### Minimum direct gap, volume per atom and formation energy of crystals of space group R-3m

For 9 crystals of space group R-3m, I ran LDA calculations in GPAW 26.7.0 and collected the minimum direct gap, volume per atom and formation energy in the table below.

| crystal | minimum direct gap (eV) | volume per atom (Å³) | formation energy (eV/atom) |
|---|---|---|---|
| ZnSiN2 | 2.84 | 8.32 | −0.67 |
| BP | 2.37 | 11.39 | −0.35 |
| NaInF4 | 4.53 | 11.98 | −2.79 |
| Li4BrN | 2.01 | 13.00 | −0.97 |
| SrHfN2 | 0.70 | 13.67 | −1.72 |
| K3Cu3P2 | 1.19 | 21.23 | −0.34 |
| Cs2Cd2Br3Cl3 | 0.90 | 28.95 | −1.60 |
| SnPbTe2 | 0.17 | 31.14 | −0.31 |
| RbLaSe2 | 2.35 | 31.82 | −1.80 |

The volume per atom and the minimum direct gap tend to move in opposite directions in this table. RbLaSe2 has a larger volume per atom than SrHfN2 (31.82 Å³ vs. 13.67 Å³), yet the minimum direct gap of RbLaSe2 is larger: 2.35 eV vs. 0.70 eV.